All entries in the table come from SevenNet-l3i5 calculations in SevenNet 0.13.0 and give the lattice parameter a, minimum optical phonon frequency and elastic constant C44 of 8 crystals of the Cu3Au type.

| crystal | a (Å) | min. optical phonon at Γ (cm⁻¹) | C44 (GPa) |
|---|---|---|---|
| ScAl3 | 4.117 | 184.8 | 30.44 |
| Al3Co | 3.786 | 142.7 | 50.32 |
| FePt3 | 3.897 | 118.2 | 127.11 |
| MnPt3 | 3.934 | 109.2 | 108.82 |
| ZrCo3 | 3.754 | 104.1 | 57.93 |
| ScGa3 | 4.124 | 102.1 | 18.23 |
| ScIn3 | 4.536 | 69.9 | 13.25 |
| Ru3Sb | 3.933 | 63.2 | 51.38 |

ScIn3 sits at the bottom of the elastic constant C44 range with 13.25 GPa, and FePt3 at the top with 127.11 GPa. Crystals with a higher elastic constant C44 tend to have a smaller lattice parameter a.

MnPt3 runs against this trend: its elastic constant C44 is higher than that of Al3Co (108.82 GPa against 50.32 GPa), yet its lattice parameter a is larger (3.934 Å against 3.786 Å). The same kind of exception is seen for FePt3 relative to ZrCo3. The elastic constant C44 of FePt3 is higher at 127.11 GPa versus 57.93 GPa, yet its lattice parameter a of 3.897 Å is larger than the 3.754 Å found for ZrCo3. In the series ScAl3 30.44 GPa, ScGa3 18.23 GPa, ScIn3 13.25 GPa, one element moves down its group, and the elastic constant C44 decreases with every step. For the 3 crystals that contain scandium, the mean elastic constant C44 comes to 20.64 GPa. The other crystals average 79.11 GPa.